### Band gaps of crystals of four elements

Calculations with PBE in CP2K 2026.2 were carried out for 10 crystals of four elements, and the resulting band gaps are collected in the table. Prior to these calculations, the geometries were relaxed using another method, PBEsol. The mean atomic mass in the table is not a result of the calculations but follows directly from the formula. The band gaps given here were calculated with PBE, which typically yields values below the measured ones.

| crystal | band gap (eV) | mean atomic mass (u) |
|---|---|---|
| Zr3HfNb4N8 (P-6m2) | 0.000 | 58.49 |
| Co5Ni2SiGe3 (P-6m2) | 0.000 | 59.82 |
| HfTiSi3Ge (C2) | 0.000 | 63.87 |
| Zr2HfSiO8 (C222) | 3.555 | 43.08 |
| ZrZn4As2P2 (P4/mmm) | 0.000 | 62.73 |
| ZnCd2SeS2 (P3m1) | 0.711 | 72.22 |
| HfZn2SiO6 (R3) | 3.534 | 43.33 |
| AlGaIn4As6 (P3m1) | 0.000 | 83.79 |
| ZrSiGe2O8 (Cmm2) | 2.148 | 32.71 |
| LaYSc2O6 (I-42m) | 3.209 | 41.37 |

A mean band gap of 3.111 eV is obtained for the 4 crystals that contain oxygen, compared with 0.118 eV for the others. Mean atomic mass and band gap run roughly against each other: the crystals with a higher mean atomic mass mostly have a smaller band gap. An exception is found for ZnCd2SeS2 and Zr3HfNb4N8: ZnCd2SeS2 has the higher mean atomic mass of the two (72.22 u against 58.49 u), yet its band gap is larger (0.711 eV against 0.000 eV).